### Calculated mean nearest-neighbour distance and density of states near the Fermi level of sheets that contain molybdenum

For 11 sheets that contain molybdenum, I ran PBE+D3(BJ) calculations in GPAW and collected the mean nearest-neighbour distance and density of states near the Fermi level in the table below.

```
crystal               form  mean nearest-neighbour distance (Å)  DOS within 0.2 eV of the Fermi level (states/eV per atom)
ZrMoS4        single layer                               2.4503                                                      0.584
ReMoSe4       single layer                               2.5155                                                      0.429
NbMoSe4       single layer                               2.5513                                                      0.683
TaMoSe4           2 layers                               2.5545                                                      0.596
Mo3SnSe8      single layer                               2.5792                                                      0.324
WMoAs2I2      single layer                               2.6422                                                      0.426
W2Mo2Te7S     single layer                               2.6567                                                      0.301
Ta2Mo2Te5Se3  single layer                               2.6774                                                      0.419
W3MoTe7S      single layer                               2.6789                                                      0.264
W3MoTe7Se     single layer                               2.7124                                                      0.227
WMoTe4            3 layers                               2.7340                                                      0.258
```

ZrMoS4 sits at the low end with a mean nearest-neighbour distance of 2.4503 Å, and WMoTe4 at the high end with 2.7340 Å. There is a tendency for the density of states near the Fermi level to be lower where the mean nearest-neighbour distance is larger. NbMoSe4 and ZrMoS4 go against this: the mean nearest-neighbour distance of NbMoSe4 is larger (2.5513 Å against 2.4503 Å), yet its density of states near the Fermi level is higher (0.683 states/eV per atom against 0.584 states/eV per atom).